Point defects in crystals that contain tin: change in volume per atom and distance to the site's neighbours

The table lists the change in volume per atom and distance to the site's neighbours of 9 point defects in crystals that contain tin. All values were calculated with AM05 in VASP.

| crystal | crystal structure | defect | change in volume (%) | mean distance to neighbours (Å) |
|---|---|---|---|---|
| Si4Ge7Sn | P3m1 | P-doped, cell of 36 atoms | 0.34 | 2.44 |
| Si3Ge3Sn2 | P3m1 | 16.7% Al, −1.5% biaxial strain in the (0001) plane | 1.22 | 2.52 |
| Si3Ge4Sn | Amm2 | Sb-doped, −2% biaxial strain in the (001) plane, cell of 32 atoms | 0.35 | 2.61 |
| Ge2SnTeSe2 | P3m1 | 25% P | -5.12 | 2.71 |
| Ge4Sn | I-4m2 | 6.25% Sb | 3.32 | 2.75 |
| BaSn5 | P6/mmm | 20% Ge | -4.35 | 2.96 |
| Sn4PbSe5 | I4/mmm | 10% Cl | 1.10 | 3.07 |
| SnTe | rock salt | Bi-doped, cell of 32 atoms | 0.39 | 3.18 |
| LaSn3 | Cu3Au type | As-doped, cell of 32 atoms | -0.94 | 3.30 |

The change in volume per atom ranges from -5.12 % for Ge2SnTeSe2 with 25% P to 3.32 % for Ge4Sn with 6.25% Sb. The change in volume per atom varies without a clear pattern as the distance to the site's neighbours changes.